**Computed volume per atom and net spin moment per atom, crystals that contain manganese**

Calculated values of volume per atom and net spin moment per atom follow for 11 crystals that contain manganese. Method: PBE. Program: VASP. Unlike the other columns, mean atomic mass follows from the formula alone.

\begin{tabular}{lrrrr}
\hline
crystal & structure & volume per atom (Å³) & mean atomic mass (u) & net moment per atom (μB) \\
\hline
V3MnFeGe3 & P-31m & 13.45 & 60.2 & 0.00 \\
V4MnSi2Ge & I4/mcm & 13.09 & 48.4 & 0.17 \\
YMn4As12 & Im-3 & 17.88 & 71.0 & 0.29 \\
La2Lu4Mn23 & Imm2 & 14.91 & 77.3 & 0.42 \\
V3Mn20C6 & Fm-3m & 9.74 & 45.6 & 0.50 \\
MnCu2SnSe2S2 & P-42\_1m & 22.38 & 65.4 & 0.61 \\
LaMn4Sn2 & I4/mcm & 18.29 & 85.2 & 0.97 \\
VMnCoS4 & Imma & 17.09 & 41.9 & 0.98 \\
Mn8Ga2Co13C6 & Fm-3m & 9.87 & 48.9 & 1.00 \\
Mn2Ni3Ag3 & P-4m2 & 14.21 & 76.2 & 1.17 \\
Mn3Ni5 & Im-3m & 11.96 & 57.3 & 1.75 \\
\hline
\end{tabular}

At the top of the range in net spin moment per atom stands Mn3Ni5, with 1.75 μB. At the bottom stands V3MnFeGe3, with 0.00 μB. In this set, the volume per atom does not follow the net spin moment per atom in any clear way. Mean net spin moment per atom: 0.41 μB for the 4 crystals that contain vanadium, 0.89 μB for the rest. Measured volumes are usually slightly smaller than those from PBE, so the calculated densities are a little low. Not all of these crystals need be possible to make. Some of them exist only on paper, and calculations like these cannot tell which.